The table lists the substitution energy, distance to the site's neighbours, change in volume per atom and maximum gap near the Fermi level of 18 point defects in crystals that contain oxygen, as calculated with LDA in the unnamed plane-wave code.

| crystal | crystal structure | defect | substitution energy (eV) | mean distance to neighbours (Å) | change in volume (%) | max. gap near the Fermi level (eV) |
|---|---|---|---|---|---|---|
| MgSiO3 | R-3 | Au-doped, cell of 70 atoms | 8.68 | 2.227 | 1.656 | 3.50 |
| La2O3 | C2/m | N-doped, −2.4% biaxial strain in the (10-10) plane, cell of 40 atoms | 5.84 | 2.388 | 0.274 | 2.90 |
| ZrGeO4 | F222 | N-doped, +1.5% biaxial strain in the (110) plane, cell of 30 atoms | 5.45 | 1.997 | 0.599 | 2.87 |
| LaYNb2O8 | C2 | Mo-doped, cell of 24 atoms | 3.26 | 1.859 | -0.232 | 2.74 |
| ZrTiO4 | I-4m2 | Sc-doped, −1% biaxial strain in the (001) plane, cell of 30 atoms | 1.47 | 2.056 | 1.182 | 2.71 |
| LaYO3 | P-3m1 | P-doped, cell of 30 atoms | 7.99 | 2.637 | 5.383 | 2.43 |
| LaYAl2O6 | R32 | Pb-doped, cell of 40 atoms | 9.34 | 2.199 | 5.929 | 2.20 |
| Na3ClO | Pm-3m | Br-doped, cell of 40 atoms | 0.20 | 3.125 | 0.585 | 2.17 |
| Hf3Ti3N4O6 | Amm2 | F-doped, cell of 48 atoms | 0.11 | 2.140 | 0.391 | 2.00 |
| SrTiO3 | cubic perovskite | Sn-doped, cell of 40 atoms | 5.17 | 1.994 | 1.672 | 1.94 |
| Cs2RbTaO8 | I-42m | As-doped, cell of 24 atoms | 2.61 | 1.835 | 5.856 | 1.63 |
| ZrTi2Pb3O9 | Cm | N-doped, cell of 30 atoms | 5.24 | 2.119 | 0.197 | 1.51 |
| AlGaBi2O6 | R3 | Sn-doped, cell of 40 atoms | 0.63 | 2.280 | -0.455 | 1.39 |
| InGaZnO4 | R3m | Si-doped, cell of 28 atoms | -1.09 | 1.750 | -0.334 | 1.37 |
| LiNbO2 | P6_3/mmc | N-doped, cell of 32 atoms | 3.15 | 2.065 | 0.749 | 1.30 |
| HfMnO3 | R3c | Au-doped, cell of 40 atoms | 2.59 | 2.558 | 0.786 | 0.99 |
| Cd2SnO4 | Pbam | Al-doped, cell of 28 atoms | -1.29 | 1.941 | -2.894 | 0.79 |
| KCoO2 | P4/nmm | Mn-doped, cell of 32 atoms | -1.57 | 1.707 | 0.305 | 0.23 |

A general tendency is observed for the substitution energy and the maximum gap near the Fermi level to rise together. The tendency is not followed by N-doped ZrTi2Pb3O9 and Sc-doped ZrTiO4. Although the substitution energy of N-doped ZrTi2Pb3O9 is higher (5.24 eV against 1.47 eV), its maximum gap near the Fermi level is smaller than that of Sc-doped ZrTiO4 (1.51 eV against 2.71 eV). The mean substitution energy is 6.86 eV among the 3 crystals that contain yttrium and 2.48 eV among the others. Neutral defects are assumed throughout, and their energies are referred to the pure elements, with which atoms are exchanged.